### Data on crystals of space group P4/mmm that contain cobalt: mean nearest-neighbour distance and density of states near the Fermi level

This table gives mean nearest-neighbour distance and density of states near the Fermi level for 10 crystals of space group P4/mmm that contain cobalt. They were computed in SIESTA 5.4.2 at the PBEsol level.

| crystal | mean nearest-neighbour distance (Å) | DOS within 0.2 eV of the Fermi level (states/eV per atom) |
|---|---|---|
| CaCoO2 | 2.027 | 0.743 |
| In2Co | 2.650 | 0.702 |
| TiTaCo6 | 2.502 | 1.164 |
| YGa5Co | 2.590 | 0.271 |
| Al3Co2Ag | 2.510 | 0.527 |
| TaCo6W | 2.502 | 0.952 |
| BaCo2Bi2O | 2.484 | 1.041 |
| Mn5Co4Ni | 2.444 | 0.826 |
| ZrGa5Co | 2.547 | 0.369 |
| LuGa5Co | 2.567 | 0.274 |

The density of states near the Fermi level and the mean nearest-neighbour distance tend to move in opposite directions: a higher density of states near the Fermi level usually goes with a smaller mean nearest-neighbour distance. The tendency does not hold for TiTaCo6 and CaCoO2. Although the density of states near the Fermi level of TiTaCo6, 1.164 states/eV per atom, is higher than that of CaCoO2, 0.743 states/eV per atom, its mean nearest-neighbour distance of 2.502 Å is larger than the 2.027 Å of CaCoO2.